The following table gives calculated values of electron affinity and minimum direct gap for 13 films with (001) faces. All values were obtained with HSE06 in VASP 6.6.1. The structures used here are those obtained from a previous relaxation with PBE.

| crystal | crystal structure | film | electron affinity (eV) | minimum direct gap (eV) |
|---|---|---|---|---|
| RbBH4(001) | F-43m | 10.4 Å | 0.788 | 6.71 |
| Ba2TiO4(001) | I4/mmm | 13.5 Å | 0.979 | 3.27 |
| LiCl(001) | rock salt | 12.9 Å | 1.013 | 7.10 |
| Cs2CdF4(001) | I4/mmm | 22.3 Å | 1.061 | 6.54 |
| ZrTiO4(001) | P2_1 | 10.3 Å | 1.371 | 3.93 |
| MgO(001) | rock salt | 4.2 Å | 1.690 | 4.68 |
| TiO2(001) | rutile | 7.4 Å | 3.599 | 3.12 |
| Ge(001) | P4_32_12 | 10.7 Å, H-capped | 3.692 | 1.74 |
| SnSe(001) | rock salt | 9.1 Å | 3.713 | 0.69 |
| CsI3(001) | Pnma | 15.7 Å | 3.962 | 2.85 |
| AgCl(001) | rock salt | 16.8 Å | 4.036 | 3.81 |
| Ag2Se(001) | P2_12_12_1 | 15.4 Å | 5.248 | 0.47 |
| SnO2(001) | rutile | 9.7 Å | 5.780 | 1.99 |

A larger electron affinity is, for the most part, accompanied by a smaller minimum direct gap. One departure concerns MgO(001) and Ba2TiO4(001). With an electron affinity of 1.690 eV, MgO(001) exceeds Ba2TiO4(001) (0.979 eV), while its minimum direct gap, at 4.68 eV, is larger than that of Ba2TiO4(001), at 3.27 eV. SnO2(001) stands at the upper end of the range, with an electron affinity of 5.780 eV, and RbBH4(001) at the lower end, with 0.788 eV.